Change in volume per atom, substitution energy and distance to the site's neighbours for a set of hafnium-doped crystals

Listed: change in volume per atom, substitution energy and distance to the site's neighbours of 8 hafnium-doped crystals, computed with PET-MAD-S 1.6 in UPET 0.3.1.

| crystal | crystal structure | defect | change in volume (%) | substitution energy (eV) | mean distance to neighbours (Å) |
|---|---|---|---|---|---|
| LaTe | rock salt | Hf-doped, cell of 32 atoms | −1.850 | 3.3 | 3.028 |
| YSb | rock salt | Hf-doped, cell of 32 atoms | −1.323 | 1.9 | 2.984 |
| ScIr2 | cubic Laves | Hf-doped, cell of 24 atoms | −0.023 | 0.3 | 3.081 |
| Y2Sc3N5 | C2/m | Hf-doped, cell of 30 atoms | 0.109 | −0.4 | 2.253 |
| NbNiSi | half-Heusler | Hf-doped, cell of 24 atoms | 0.608 | −1.4 | 2.469 |
| ZrTaC2 | R-3m | Hf-doped, cell of 28 atoms | 0.755 | −0.8 | 2.301 |
| TiTaAl2 | Pmmm | Hf-doped, cell of 32 atoms | 0.814 | −0.2 | 2.888 |
| TiCuSb | P6_3/mmc | Hf-doped, cell of 36 atoms | 1.240 | 0.0 | 3.021 |

Hf-doped LaTe has the highest substitution energy in the table, at 3.3 eV. Hf-doped NbNiSi has the lowest, at −1.4 eV. A larger distance to the site's neighbours mostly goes with a higher substitution energy here. Against this trend, the substitution energy of Hf-doped NbNiSi (−1.4 eV) is lower than that of Hf-doped Y2Sc3N5 (−0.4 eV), even though the distance to the site's neighbours of Hf-doped NbNiSi (2.469 Å) is larger than that of Hf-doped Y2Sc3N5 (2.253 Å). Similar distance to the site's neighbours does not imply similar substitution energy, as shown by Hf-doped LaTe (3.028 Å, 3.3 eV) and Hf-doped TiCuSb (3.021 Å, 0.0 eV). The defects are neutral. Their energies are for atoms exchanged with the pure elements.